**Indium vacancies in crystals that contain phosphorus: maximum gap near the Fermi level, maximum shift of a host atom and outward shift of the neighbours**

We calculate the maximum gap near the Fermi level, maximum shift of a host atom and outward shift of the neighbours of 8 indium vacancies in crystals that contain phosphorus with PBEsol, using VASP 6.6.1, and collect the results in the table below.

| crystal | crystal structure | defect | max. gap near the Fermi level (eV) | max. shift of a host atom (Å) | mean outward shift of neighbours (Å) |
|---|---|---|---|---|---|
| InPS4 | I-4 | In vacancy, cell of 29 atoms | 1.460 | 1.741 | −0.408 |
| In7As2P5 | C2 | In vacancy (site 2 of 4), cell of 27 atoms | 0.221 | 0.550 | −0.394 |
| GaInP2 | P3m1 | In vacancy, cell of 35 atoms | 0.553 | 0.454 | −0.373 |
| Ga2InP3 | I-4m2 | In vacancy, cell of 29 atoms | 0.920 | 0.408 | −0.358 |
| AlGaInP3 | P3m1 | In vacancy, cell of 23 atoms | 0.905 | 0.384 | −0.327 |
| Al2In3SbP4 | Cm | In vacancy (next to 4 P), cell of 29 atoms | 0.523 | 0.318 | −0.248 |
| In5AsP4 | Cm | In vacancy (site 4 of 5), cell of 29 atoms | 0.417 | 0.308 | −0.266 |
| AlGaIn2P4 | I-4 | In vacancy (site 1 of 2), cell of 31 atoms | 1.093 | 0.116 | 0.041 |

In most cases, a larger maximum shift of a host atom goes together with a smaller outward shift of the neighbours. The tendency does not hold for the In vacancy in Al2In3SbP4 and the In vacancy in In5AsP4. With 0.318 Å against 0.308 Å, the In vacancy in Al2In3SbP4 has the larger maximum shift of a host atom, yet its outward shift of the neighbours (−0.248 Å) is larger than that of the In vacancy in In5AsP4 (−0.266 Å). The table places the In vacancy in InPS4 at one end of the maximum shift of a host atom range, with 1.741 Å, and the In vacancy in AlGaIn2P4 at the other, with 0.116 Å.